# Table of maximum shift of a host atom and defect formation energy for silicon vacancies

Calculations with r2SCAN in the unnamed plane-wave code were carried out for 8 silicon vacancies, and the resulting maximum shift of a host atom and defect formation energy are tabulated below.

```
crystal   crystal structure                                                     defect  max. shift of a host atom (Å)  defect formation energy (eV)
Sr3CaSi8                R32                 Si vacancy (site 1 of 2), cell of 23 atoms                            0.6                          1.19
Si9GeC2                  Cm                 Si vacancy (site 9 of 9), cell of 23 atoms                            0.5                          2.57
Si3C                   Imm2                 Si vacancy (site 2 of 3), cell of 39 atoms                            0.4                          1.57
VSiC2                  P3m1                 Si vacancy (site 1 of 2), cell of 31 atoms                            0.2                          6.18
NbPt2Si3             Pmc2_1       Si vacancy (next to 4 Nb and 2 Pt), cell of 23 atoms                            0.2                          2.74
CeCo2Si2             I4/mmm                               Si vacancy, cell of 24 atoms                            0.1                          3.54
TaWSi4                 C2/m  Si vacancy (next to 5 Si, 3 Ta and 2 W), cell of 35 atoms                            0.1                          2.89
V3Si                  Pm-3n                               Si vacancy, cell of 31 atoms                            0.0                          5.24
```

Crystals with a larger maximum shift of a host atom tend to have a lower defect formation energy. This does not hold for the Si vacancy in VSiC2 and the Si vacancy in CeCo2Si2. The maximum shift of a host atom of the Si vacancy in VSiC2 is larger, 0.2 Å against 0.1 Å, while its defect formation energy is higher, 6.18 eV against 3.54 eV. A defect formation energy of 6.18 eV is calculated for the Si vacancy in VSiC2, the highest value in the table. The lowest, 1.19 eV, belongs to the Si vacancy in Sr3CaSi8.

All defects are taken as neutral. Their energies are given for atoms exchanged with the pure elements.